**Volume per atom and bulk modulus of crystals that contain boron**

The volume per atom and bulk modulus tabulated here were calculated for 21 crystals that contain boron. The calculations used PET-OMat-S and were run in UPET.

```
crystal,structure,volume per atom (Å³),bulk modulus (GPa)
VCr3B3C,Amm2,8.34,296.8
CrNiB8,C2/m,7.55,239.7
GdB3C3,R3m,9.97,141.7
Fe3CoNi4B4,Amm2,8.77,233.9
CrMoB8,C2/m,8.02,255.8
MoB4,Immm,8.56,248.4
AlInFe4B4,Cmmm,9.79,181.9
BAsO4,I-4,12.03,52.5
MgAl3B8,C2/m,8.71,182.7
CoNiB,Aem2,8.68,259.3
CoNiB2,Pmc2_1,7.88,278.7
Fe3CoB4,C222_1,7.94,255.5
TaMnB4,Pmmm,8.60,262.1
CoPdB2,P2_1/m,9.23,230.0
AlIn2B2Sb5,C222_1,27.20,54.9
Mn5Fe5Si2B4,Cm,9.88,196.1
HfAlB4,Pmmm,9.29,199.4
BPC2,P222_1,8.35,243.8
Zr2CrB2,P4/mbm,13.12,170.8
FeCuBC,Amm2,8.47,160.4
Fe2CoNiB4,Pmm2,7.90,270.2
```

In terms of bulk modulus, VCr3B3C (296.8 GPa) and BAsO4 (52.5 GPa) mark the two ends of the range. The bulk modulus and the volume per atom broadly move in opposite directions: entries whose bulk modulus is higher mostly have a volume per atom that is smaller.

TaMnB4 and CrNiB8 illustrate an exception: the bulk modulus of TaMnB4 (262.1 GPa) is higher than that of CrNiB8 (239.7 GPa), but the volume per atom of TaMnB4 (8.60 Å³) is larger than that of CrNiB8 (7.55 Å³). If the table is divided according to whether the crystals contain aluminium, the 4 that do have a mean bulk modulus of 154.7 GPa and the rest 223.3 GPa.